Crystals of space group Pnma: computed band gap and formation energy

For 9 crystals of space group Pnma, the band gap and formation energy were calculated with PBE using ABINIT, and the results are collected in the following table.

| crystal | band gap (eV) | formation energy (eV/atom) |
|---|---|---|
| NiGe | 0.00 | −0.313 |
| ReP3 | 0.16 | −0.352 |
| FeB | 0.00 | −0.378 |
| CaH2 | 2.98 | −0.566 |
| Ba2Sn | 0.00 | −0.628 |
| CaOsS3 | 0.00 | −0.773 |
| Na2S | 2.09 | −1.036 |
| SrF2 | 6.97 | −3.888 |
| CaF2 | 7.49 | −3.917 |

In most cases, a crystal with a higher formation energy has a smaller band gap. Against this trend, ReP3 has a higher formation energy than Ba2Sn (−0.352 eV/atom and −0.628 eV/atom), but a band gap that is larger, 0.16 eV as opposed to 0.00 eV. NiGe has the highest formation energy in the table, −0.313 eV/atom, and CaF2 the lowest formation energy, −3.917 eV/atom. With PBE, calculated band gaps tend to fall below the measured values.